The table holds calculated minimum direct gap, electron affinity and energy above the bulk. It covers 10 sheets that contain bromine. The calculations used PBE+D3(BJ) in GPAW.

```
crystal             form  minimum direct gap (eV)  electron affinity (eV)  energy above the bulk (J/m²)
SrPbI2Br2       2 layers                      3.0                   3.801                          0.17
SbBr3       single layer                      2.7                   4.189                          0.18
InBr3           2 layers                      2.8                   4.503                          0.19
MgBr2           4 layers                      4.6                   2.716                          0.21
AgSbBr4         3 layers                      1.4                   4.642                          0.22
InBrO           2 layers                      2.3                   4.918                          0.23
GaSBr       single layer                      1.5                   4.920                          0.24
LiCuBr2         2 layers                      2.1                   3.340                          0.30
CaHBr           3 layers                      4.1                   2.737                          0.33
InSb2Se4Br  single layer                      1.4                   4.394                          0.47
```

As a rule, the minimum direct gap is smaller where the electron affinity is larger. The rule is not strict. An exception: InBr3 has a larger electron affinity than LiCuBr2 (4.503 eV against 3.340 eV). Its minimum direct gap is larger all the same (2.8 eV against 2.1 eV). Of the crystals listed, 3 contain antimony. Mean minimum direct gap: 1.8 eV. Mean for the remainder: 2.9 eV.